# The shear modulus and volume per atom of selected crystals that contain phosphorus, as calculated

The data set covers 19 crystals that contain phosphorus. For each of them the shear modulus and volume per atom were calculated in MACE with MACE-MPA-0, and the results are listed in the table.

```
crystal       structure  shear modulus (GPa)  volume per atom (Å³)
K4ZnAsP             R3m                    8                35.729
Cs4VInP4           I222                    7                35.155
In4SbP3           I-42m                   24                28.652
In3AsP2            Imm2                   26                27.568
Al4GaIn2As6P         Cm                   30                24.598
Al2InAsP2          P3m1                   32                23.373
Al2Ga6As7P           Cm                   36                23.222
Al5InAs2P4           Cm                   39                22.388
In2AsP           P4/nmm                   30                22.251
Mg3Si2GeP6         P31m                   16                22.142
CuRh2P2I2         F-43m                    9                22.088
Ga5InP6              Cm                   41                21.836
ZnNiPCl           I-4m2                   11                17.078
TaNb7P8            Fmm2                  114                15.496
Ta3V3AsP5            Cm                  122                14.768
TaPO             P2_1/c                   38                14.399
Cr2PdRuP4         P-3m1                   55                13.169
Al2Ga2PN3          Pmm2                   70                13.128
SiAsPO7            P2_1                   83                10.547
```

A higher shear modulus mostly goes together with a smaller volume per atom in this set, with some exceptions. An example that runs the other way is Al2InAsP2, whose shear modulus of 32 GPa is higher than the 11 GPa of ZnNiPCl, while its volume per atom, 23.373 Å³, is larger than the 17.078 Å³ found for ZnNiPCl. The same kind of departure appears when Al4GaIn2As6P is compared with CuRh2P2I2. The shear modulus of Al4GaIn2As6P is higher, at 30 GPa versus 9 GPa, while its volume per atom is larger, at 24.598 Å³ versus 22.088 Å³. The calculations say nothing about whether each of these crystals can be made, and a number of them exist only on paper.